Calculated volume per atom, elastic constant C11 and electronic permittivity for crystals of three elements

The table lists volume per atom, elastic constant C11 and electronic permittivity for 11 crystals of three elements, all calculated with PBEsol in VASP.

```
crystal             volume per atom (Å³)  C11 (GPa)  electronic relative permittivity
Cs3I2Br (I4/mmm)                   52.96         17                             2.800
Na3LiBr4 (P-43m)                   32.00         18                             2.462
RbZnCl3 (P6_3/mmc)                 25.13         34                             3.078
NaO3F (P2_13)                      11.96         37                             2.664
SiPb6O8 (F-43m)                    19.70         56                             5.306
Mg3ZnSe4 (P-43m)                   25.19         65                             5.295
BaLi2S2 (P-3m1)                    21.96         68                             4.615
Mg2SnS3 (P-3m1)                    19.63        117                             8.527
SrCrO4 (I4_1/amd)                  15.29        123                             3.396
SrBi2O6 (P-31m)                    16.02        170                             4.470
LiInO2 (I4_1/amd)                  10.91        215                             4.411
```

The highest elastic constant C11 in the table is that of LiInO2 (215 GPa), the lowest that of Cs3I2Br (17 GPa). On the whole, crystals with a higher elastic constant C11 have a smaller volume per atom, though not without exception.

The trend fails for BaLi2S2 and NaO3F. Although the elastic constant C11 of BaLi2S2 is higher (68 GPa, against 37 GPa), its volume per atom is larger, at 21.96 Å³ against 11.96 Å³. For the 5 entries that contain oxygen, the mean elastic constant C11 comes to 120 GPa, against 53 GPa for the others.